The table lists 6 point defects in crystals that contain sulfur. For each, it gives the gap between filled and empty levels and maximum atomic spin moment. All values were calculated with PBEsol in VASP 6.6.1.

```
crystal     crystal structure                                               defect  gap between filled and empty levels (eV)  max. spin moment of an atom (μB)
Bi2S3                       –                                       4.76% P, sheet                                      0.00                             0.124
Ba2TeS                   R-3m  14.3% As, −0.75% biaxial strain in the (0001) plane                                      0.00                             0.258
Li3NbS4                 P-43m                           Cl-doped, cell of 32 atoms                                      0.00                             0.530
BaAl2Se2S2               Cccm                           As-doped, cell of 28 atoms                                      0.12                             0.316
CrCuSnS4                 Imma                           Hf-doped, cell of 28 atoms                                      0.35                             2.618
Zn2SeS                  P-4m2                                             12.5% Mn                                      0.99                             4.156
```

A larger gap between filled and empty levels mostly goes with a larger maximum atomic spin moment. The link is not strict. Not every pair fits. As-doped BaAl2Se2S2 has the larger gap between filled and empty levels, 0.12 eV compared with 0.00 eV for Cl-doped Li3NbS4. Its maximum atomic spin moment, 0.316 μB, is smaller than the 0.530 μB of Cl-doped Li3NbS4.